**Minimum optical phonon frequency, lattice thermal conductivity at 300 K and lattice parameter a computed for crystals of space group P3m1 that contain selenium**

The table lists minimum optical phonon frequency, lattice thermal conductivity at 300 K and lattice parameter a for 12 crystals of space group P3m1 that contain selenium, calculated with r2SCAN in the unnamed plane-wave code. The mean atomic mass is derived from the composition alone, not from the calculations.

```
crystal,min. optical phonon at Γ (cm⁻¹),lattice thermal conductivity at 300 K (W/(m K)),a (Å),mean atomic mass (u)
Zn4Te2SeS,36.90,7.82,4.12,78
Mg2ZnCdSe4,32.00,6.63,4.19,68
MgZn3Te2Se2,35.30,7.78,4.21,79
Zn6SeS5,39.57,18.56,3.84,53
Zn2CdSe3,25.59,5.83,4.10,80
Zn3Se2S,34.75,13.67,3.94,64
InCuSe2,34.35,3.91,4.10,84
Zn2Cd2Te3Se,24.20,2.37,4.38,102
ZnCd3Se4,28.39,4.67,4.24,90
BeCd2Se3,22.67,2.05,4.09,78
Cd6SeS5,23.67,7.50,4.19,76
ZnCd5Se6,21.59,4.70,4.28,92
```

The mean atomic mass and the lattice thermal conductivity at 300 K tend to move in opposite directions across the table. The trend breaks for ZnCd5Se6 and BeCd2Se3. Although the mean atomic mass of ZnCd5Se6 is higher, at 92 u against 78 u, its lattice thermal conductivity at 300 K of 4.70 W/(m K) is higher than the 2.05 W/(m K) of BeCd2Se3. 4 entries contain sulfur. Their lattice thermal conductivity at 300 K averages 11.89 W/(m K), compared with 4.74 W/(m K) for the others. Zn6SeS5 has the highest lattice thermal conductivity at 300 K in the table, 18.56 W/(m K), and BeCd2Se3 the lowest, 2.05 W/(m K).

Whether every crystal here can actually be made is not settled by these calculations, and some are known only on paper.